Calculated maximum atomic spin moment, mean nearest-neighbour distance and work function for films with (001) faces

The table covers 6 films with (001) faces. Its columns give the maximum atomic spin moment, mean nearest-neighbour distance and work function, computed with r2SCAN in the unnamed plane-wave code.

| crystal | crystal structure | film | max. spin moment of an atom (μB) | mean nearest-neighbour distance (Å) | work function (eV) |
|---|---|---|---|---|---|
| Co3Ni2Pt(001) | I4_1/amd | 5.3 Å | 2.2 | 2.538 | 4.52 |
| AlGa2Fe4(001) | – | 10 Å, Ga at the surface | 2.5 | 2.472 | 4.05 |
| Sr2FeO3(001) | Immm | 12.4 Å | 3.5 | 2.171 | 1.36 |
| Fe2Ag3(001) | – | 10 Å, Fe at the surface | 3.3 | 2.777 | 4.32 |
| Y4CrNi3(001) | – | 11 Å, Cr at the surface | 3.8 | 2.692 | 3.22 |
| Ni(001) | fcc | 5.3 Å | 0.9 | 2.421 | 4.96 |

On the whole, a crystal with a larger work function has a smaller maximum atomic spin moment. This is a tendency, not a law. Compare Fe2Ag3(001) and AlGa2Fe4(001). Fe2Ag3(001) has the larger work function, 4.32 eV against 4.05 eV. But its maximum atomic spin moment, 3.3 μB, is larger than the 2.5 μB of AlGa2Fe4(001). The work function ranges from 1.36 eV for Sr2FeO3(001) to 4.96 eV for Ni(001).